## Computed lattice parameter b and volume per atom of selected crystals of space group Cmm2 that contain sulfur

This table collects calculated lattice parameter b and volume per atom for 9 crystals of space group Cmm2 that contain sulfur. The calculations were carried out in UPET with PET-MAD-S 1.6. Unlike the other columns, the mean atomic mass comes straight from the formula rather than from the calculations.

```
crystal	mean atomic mass (u)	b (Å)	volume per atom (Å³)
Mg5Cd3S8	45	8.1160	23.652
VCu3Se2S2	58	7.9268	20.803
YScAg2S4	60	9.1251	20.605
Zn3Cd3C2S2	62	8.0827	17.542
NbCu3Se2S2	63	8.0217	21.742
TaCu3Se2S2	74	8.0326	21.765
Zn3CdTe2S2	78	8.3511	25.294
ZnCd3Te2S2	90	8.6921	28.352
In8Te6SeS	112	11.9859	31.798
```

In most cases a larger volume per atom goes with a higher mean atomic mass. One exception concerns Mg5Cd3S8 and Zn3Cd3C2S2. The volume per atom is larger for Mg5Cd3S8 (23.652 Å³) than for Zn3Cd3C2S2 (17.542 Å³), while the mean atomic mass of Mg5Cd3S8, at 45 u, is lower than that of Zn3Cd3C2S2, at 62 u. The volume per atom ranges from 17.542 Å³ for Zn3Cd3C2S2 up to 31.798 Å³ for In8Te6SeS.